This table holds change in volume per atom, distance to the site's neighbours and density of states near the Fermi level of 9 point defects in crystals that contain silver, each computed with PBEsol using the unnamed code.

```
crystal	crystal structure	defect	change in volume (%)	mean distance to neighbours (Å)	DOS within 0.4 eV of the Fermi level (states/eV per atom)
AgPt3	Cu3Au type	Sn-doped, cell of 32 atoms	0.6	2.796	0.85
AgMo	P2_1/m	W-doped, cell of 32 atoms	0.0	2.835	0.56
ZrAg5	P4/mmm	Mg-doped, cell of 24 atoms	0.5	2.962	0.49
Ag3BiTe4	C2/m	S-doped, cell of 24 atoms	-2.8	2.788	0.43
Al3Cu3Ag	R3m	16.7% Sn	6.2	3.111	0.32
Ag	fcc	Lu-doped, cell of 27 atoms	1.8	2.909	0.31
Ag5HgSn2	Pm	5% Pb	3.7	3.182	0.30
AgBF5	P4/n	5% O	-1.0	1.919	0.27
CuAg5Sn2	Pm	Au-doped, cell of 32 atoms	0.1	2.917	0.27
```

In most cases a larger change in volume per atom comes with a larger distance to the site's neighbours. Not every pair follows this. For Sn-doped AgPt3 the change in volume per atom is 0.6 %, for Au-doped CuAg5Sn2 it is 0.1 %, yet the distance to the site's neighbours of Sn-doped AgPt3, at 2.796 Å, is smaller than the 2.917 Å of Au-doped CuAg5Sn2.

Lu-doped Ag against Mg-doped ZrAg5 breaks the tendency too. The change in volume per atom of Lu-doped Ag is larger (1.8 % vs. 0.5 %), but its distance to the site's neighbours, 2.909 Å, is smaller than the 2.962 Å of Mg-doped ZrAg5. The change in volume per atom is largest for Al3Cu3Ag with 16.7% Sn and smallest for S-doped Ag3BiTe4, at 6.2 % and -2.8 %.